### Table of formation energy, density and volume per atom for crystals that contain molybdenum

Listed below are 9 crystals that contain molybdenum with their formation energy, density and volume per atom. These are calculated values, obtained with PBE+D3(BJ) in VASP. The mean atomic mass follows from the formula alone and was not calculated. Whether each of these crystals can be made is not something these calculations reveal, and a number of them exist only on paper.

| crystal | formation energy (eV/atom) | density (g/cm³) | volume per atom (Å³) | mean atomic mass (u) |
|---|---|---|---|---|
| WMo3Te2SeS5 (Pm) | -0.73 | 6.9 | 19.455 | 80.51 |
| MoPBr (P-6m2) | -0.07 | 6.4 | 17.805 | 68.94 |
| Mo2Se3S (P3m1) | -0.75 | 6.7 | 19.079 | 76.81 |
| W3MoS8 (Pmm2) | -0.96 | 7.2 | 17.381 | 75.33 |
| W3MoSe4S4 (P-6m2) | -0.75 | 8.1 | 18.555 | 90.97 |
| MoAsBr (P-6m2) | -0.04 | 7.2 | 19.211 | 83.59 |
| NbPtMo2S8 (P-6m2) | -0.73 | 5.7 | 17.920 | 61.36 |
| WMo3Se8 (Imm2) | -0.65 | 7.7 | 19.772 | 91.95 |
| WMo2SeS5 (P3m1) | -0.93 | 6.4 | 17.623 | 68.33 |

At 8.1 g/cm³, the density of W3MoSe4S4 is the highest in the table. That of NbPtMo2S8, at 5.7 g/cm³, is the lowest. Crystals with a higher density tend, on the whole, to have a higher mean atomic mass as well.

This does not hold for W3MoS8 and WMo3Te2SeS5. The density of W3MoS8 is higher, at 7.2 g/cm³ against 6.9 g/cm³, but its mean atomic mass is lower, at 75.33 u against 80.51 u. The lower density of WMo3Te2SeS5 compared with W3MoS8 comes from the space its atoms occupy. Each takes up 19.455 Å³ on average, against 17.381 Å³, and this outweighs their greater mass. Of the crystals in the table, 5 contain tungsten. Their mean density is 7.3 g/cm³, while that of the others is 6.5 g/cm³.